Table of gap between filled and empty levels and maximum atomic spin moment for point defects in crystals that contain oxygen

Below are the gap between filled and empty levels and maximum atomic spin moment of 9 point defects in crystals that contain oxygen. These were computed, not measured. We used r2SCAN as run in VASP 6.6.1.

```
crystal    crystal structure                            defect  gap between filled and empty levels (eV)  max. spin moment of an atom (μB)
PbTiO3                  P4mm        As-doped, cell of 30 atoms                                       0.0                              0.29
GeO2                  rutile        Co-doped, cell of 24 atoms                                       0.4                              0.79
MgIn2O4               spinel      Mg vacancy, cell of 27 atoms                                       0.3                              0.42
Mg2As2O7                C2/m  H interstitial, cell of 34 atoms                                       2.3                              0.34
SiGeO4                    C2                          12.5% Al                                       0.1                              0.24
MgMnO3                   R-3        Zn-doped, cell of 40 atoms                                       2.6                              2.81
Li2ZrTeO6                 R3        Nb-doped, cell of 40 atoms                                       0.0                              0.18
InGaZnO4                 R3m        Mg-doped, cell of 28 atoms                                       0.0                              0.09
Mg2ZrO4                I-42d                           3.12% N                                       2.1                              0.56
```

Among the crystals that contain magnesium, 4 in all, the gap between filled and empty levels averaged 1.8 eV. The remaining crystals averaged 0.1 eV. A larger gap between filled and empty levels generally went with a larger maximum atomic spin moment. This was a tendency, not a strict rule. Compare the H interstitial in Mg2As2O7 with Co-doped GeO2. The gap between filled and empty levels of the H interstitial in Mg2As2O7 was 2.3 eV, that of Co-doped GeO2 was 0.4 eV. The maximum atomic spin moment came to 0.34 μB and 0.79 μB. So the maximum atomic spin moment of the H interstitial in Mg2As2O7 was smaller, against the tendency.